## Sheets that contain hafnium compared by ionisation energy and mean nearest-neighbour distance

VASP calculations with PBE+D3(BJ) give the ionisation energy and mean nearest-neighbour distance of the 13 sheets that contain hafnium listed here.

```
crystal	form	ionisation energy (eV)	mean nearest-neighbour distance (Å)
HfO2	2 layers	7.87	2.10
Zr2HfSnS8	2 layers	6.45	2.54
Hf3TiS8	3 layers	6.17	2.48
HfBrN	2 layers	6.10	2.33
HfS3	single layer	5.88	2.33
ZrHf3Se4S4	2 layers	5.69	2.58
HfSeS	5 layers	5.68	2.58
ZrHf2Se4S2	2 layers	5.62	2.60
Hf2Se3S	single layer	5.56	2.62
Zr2HfSe6	2 layers	5.47	2.67
ZrHfSe4	3 layers	5.45	2.67
Hf4TiSe10	2 layers	5.31	2.63
ZrHfTiSe6	single layer	5.26	2.61
```

A larger mean nearest-neighbour distance tends to go with a lower ionisation energy. Counter to this, the ionisation energy of Zr2HfSe6 (5.47 eV) is higher than that of ZrHfTiSe6 (5.26 eV), although Zr2HfSe6 has the larger mean nearest-neighbour distance (2.67 Å against 2.61 Å). Zr2HfSnS8 likewise departs from the trend relative to HfS3, combining a larger mean nearest-neighbour distance (2.54 Å vs. 2.33 Å) with a higher ionisation energy (6.45 eV vs. 5.88 eV).